### Results for crystals that contain nitrogen, band gap, density, effective electron mass and mean nearest-neighbour distance

Here are band gap, density, effective electron mass and mean nearest-neighbour distance for 10 crystals that contain nitrogen. Every value was calculated with PBE+D3, using CP2K 2026.2.

| crystal | structure | band gap (eV) | density (g/cm³) | electron mass (mₑ) | mean nearest-neighbour distance (Å) |
|---|---|---|---|---|---|
| LiNO3 | R-3c | 3.02 | 2.34 | 4.354 | 1.4464 |
| NaNO3 | R-3c | 3.00 | 2.23 | 2.497 | 1.4963 |
| Al2B2AsN3 | Pmm2 | 1.06 | 2.86 | 0.378 | 1.6916 |
| Si3Ge3N8 | R3 | 2.88 | 4.62 | 0.342 | 1.7718 |
| GaAl3N4 | Cm | 3.58 | 3.98 | 0.311 | 1.8996 |
| GaN | wurtzite | 1.71 | 5.93 | 0.157 | 1.9655 |
| InAlN2 | R3m | 0.53 | 5.35 | 0.115 | 1.9818 |
| MgGeSn2N4 | C2 | 0.83 | 5.31 | 0.485 | 2.0526 |
| MgGa2N2 | R-3m | 1.49 | 5.37 | 0.160 | 2.0777 |
| SrMg2N2 | P-3m1 | 1.64 | 3.71 | 0.180 | 2.2942 |

Mostly, the crystals with a higher density show a smaller effective electron mass. Against the tendency, MgGeSn2N4 and SrMg2N2 stand the other way round in effective electron mass: MgGeSn2N4 has the higher density (5.31 g/cm³ vs. 3.71 g/cm³), but an effective electron mass of 0.485 mₑ, which is larger than 0.180 mₑ.